# Calculated gap between filled and empty levels, distance to the site's neighbours and change in volume per atom for selenium-doped crystals

We calculate the gap between filled and empty levels, distance to the site's neighbours and change in volume per atom of 8 selenium-doped crystals with PBEsol, running VASP 6.6.1, and collect the results in this table.

\begin{tabular}{lrrrrr}
\hline
crystal & crystal structure & defect & gap between filled and empty levels (eV) & mean distance to neighbours (Å) & change in volume (\%) \\
\hline
Li3TaO4 & C2/c & Se-doped, cell of 32 atoms & 2.601 & 2.4010 & 9.1 \\
LaBiTe2O & P4/nmm & Se-doped, cell of 30 atoms & 0.537 & 2.6599 & -1.2 \\
CuInS2 & I-42d & Se-doped, cell of 32 atoms & 0.016 & 2.5011 & 0.9 \\
Zn3CdTeS3 & P3m1 & Se-doped, cell of 32 atoms & 0.393 & 2.4355 & -1.5 \\
AlGaIn4P6 & P3m1 & Se-doped, cell of 36 atoms & 0.000 & 2.5987 & 1.1 \\
GaAlP2 & R3m & Se-doped, +4.5\% biaxial strain in the (0001) plane, cell of 28 atoms & 0.000 & 2.5754 & -0.4 \\
Ga3SbAs2 & P3m1 & Se-doped, cell of 24 atoms & 0.000 & 2.5927 & 1.6 \\
Si3N4 & I-43d & Se-doped, cell of 28 atoms & 0.000 & 2.2421 & 6.0 \\
\hline
\end{tabular}

In these data, the gap between filled and empty levels does not follow the change in volume per atom in any clear way.